**Calculated electron affinity and minimum direct gap of films that contain potassium**

The electron affinity and minimum direct gap of 6 films that contain potassium were obtained from PBE+D3(BJ) calculations run in SIESTA, and the results are tabulated here.

| crystal | crystal structure | film | electron affinity (eV) | minimum direct gap (eV) |
|---|---|---|---|---|
| K5Sr2As3(100) | I4/mmm | 10.8 Å | 1.58 | 0.28 |
| KNa2Cl3(110) | – | 8 Å, Na at the surface | 2.34 | 3.51 |
| KCaCO3F(11-20) | P-6m2 | 5.1 Å | 1.05 | 4.41 |
| KCl(110) | – | 8 Å, K at the surface | 0.74 | 4.54 |
| K3BrCl2(001) | Immm | 20.7 Å | 0.68 | 4.55 |
| Rb2KCl3(110) | – | 8 Å, Rb at the surface | 0.32 | 4.69 |

The calculated electron affinity was largest for KNa2Cl3(110) (2.34 eV) and smallest for Rb2KCl3(110) (0.32 eV). Crystals with a larger minimum direct gap mostly had a smaller electron affinity. One counterexample was KNa2Cl3(110), whose minimum direct gap of 3.51 eV was larger than that of K5Sr2As3(100), at 0.28 eV. Its electron affinity, 2.34 eV, was nevertheless larger than the 1.58 eV found for K5Sr2As3(100).